Values of band gap and effective hole mass for 14 crystals that contain sulfur. They were calculated in SIESTA with PBE. Relaxation of the structures was done earlier, with PBEsol. Unlike the other columns, the mean atomic mass is derived from the formula.

| crystal | band gap (eV) | hole mass (mₑ) | mean atomic mass (u) |
|---|---|---|---|
| ZrHfS4 (Pc) | 0.9 | 0.374 | 66.33 |
| InCdSbS4 (I-4) | 0.9 | 0.658 | 68.18 |
| Cd4TeSeS2 (Cm) | 0.6 | 0.266 | 90.04 |
| Zn2Cd5Se6S (R3m) | 0.8 | 0.259 | 85.62 |
| CrAuS2 (R-3m) | 0.6 | 0.453 | 78.27 |
| LiCrS2 (C2/m) | 1.0 | 1.645 | 30.76 |
| Sc2SO2 (P6_3/mmc) | 2.0 | 0.898 | 30.79 |
| Mg2Zn3SeS4 (R3m) | 2.1 | 0.433 | 45.20 |
| TiCdCu2S4 (I-42m) | 0.7 | 1.046 | 51.95 |
| ZrS2 (Pca2_1) | 0.8 | 0.379 | 51.78 |
| CrCuS2 (R-3m) | 0.8 | 0.543 | 44.92 |
| NaLiS3 (Cmc2_1) | 1.0 | 1.341 | 25.22 |
| MgCd4S5 (I-4m2) | 1.7 | 0.404 | 63.42 |
| SnS2 (Fd-3m) | 1.1 | 0.809 | 60.94 |

There is a tendency here. Crystals with a higher mean atomic mass usually have a smaller effective hole mass. InCdSbS4 goes against this: its mean atomic mass is higher than that of ZrS2 (68.18 u against 51.78 u), yet its effective hole mass is larger (0.658 mₑ against 0.379 mₑ). Mean effective hole mass: 0.319 mₑ for the 3 crystals that contain selenium, 0.777 mₑ for the rest. Compare TiCdCu2S4 with ZrS2. Mean atomic mass: 51.95 u and 51.78 u, nearly the same. Effective hole mass: 1.046 mₑ and 0.379 mₑ, clearly different.